**Crystals of two elements and their densities of states near the Fermi level**

Below are 13 crystals of two elements. Their densities of states near the Fermi level were calculated with LDA. The program was SIESTA. These calculations start from structures relaxed with PBEsol. Unlike the other values, the mean atomic mass is fixed by the formula.

| crystal | structure | mean atomic mass (u) | DOS within 0.2 eV of the Fermi level (states/eV per atom) |
|---|---|---|---|
| KC8 | P6/mmm | 15.0 | 0.2 |
| Al5Co3 | Im-3m | 39.0 | 0.6 |
| Ni3N | P6_322 | 47.5 | 0.6 |
| MgCu2 | cubic Laves | 50.5 | 0.4 |
| ScCo5 | P6/mmm | 56.6 | 1.7 |
| ZnNi | P4/mmm | 62.0 | 0.3 |
| Si5Sn3 | P3m1 | 62.1 | 0.1 |
| HfAl3 | I4/mmm | 64.9 | 0.3 |
| CrMo | Cmmm | 74.0 | 0.8 |
| GeSn | I2_12_12_1 | 95.7 | 0.1 |
| InPd | CsCl type | 110.6 | 0.4 |
| In4Te3 | R-3m | 120.3 | 0.5 |
| W2Mo5 | C2/m | 121.1 | 0.6 |

For these crystals, knowing the density of states near the Fermi level does not help to guess the mean atomic mass.